Here are maximum zone-centre phonon frequency without LO shift and density of states near the Fermi level of 9 crystals of space group P-3m1. Every number comes from an LDA calculation in GPAW 26.7.0.

| crystal | max. phonon at Γ, no LO shift (cm⁻¹) | DOS within 0.2 eV of the Fermi level (states/eV per atom) |
|---|---|---|
| Ta2NbC3 | 681.35 | 0.3 |
| TaMoC2 | 677.49 | 0.6 |
| HfTaC2 | 657.48 | 0.3 |
| TaNbC2 | 633.77 | 0.4 |
| Be2CuAs2 | 464.64 | 0.3 |
| LiAuSn2 | 413.23 | 0.3 |
| CuPtSn2 | 227.57 | 0.4 |
| MnCdTe2 | 154.22 | 0.7 |
| CaHg2Sb2 | 148.98 | 0.1 |

Knowing the density of states near the Fermi level of a crystal here tells you little about its maximum zone-centre phonon frequency without LO shift. The 4 crystals that contain tantalum have a mean maximum zone-centre phonon frequency without LO shift of 662.52 cm⁻¹, the rest a mean of 281.73 cm⁻¹.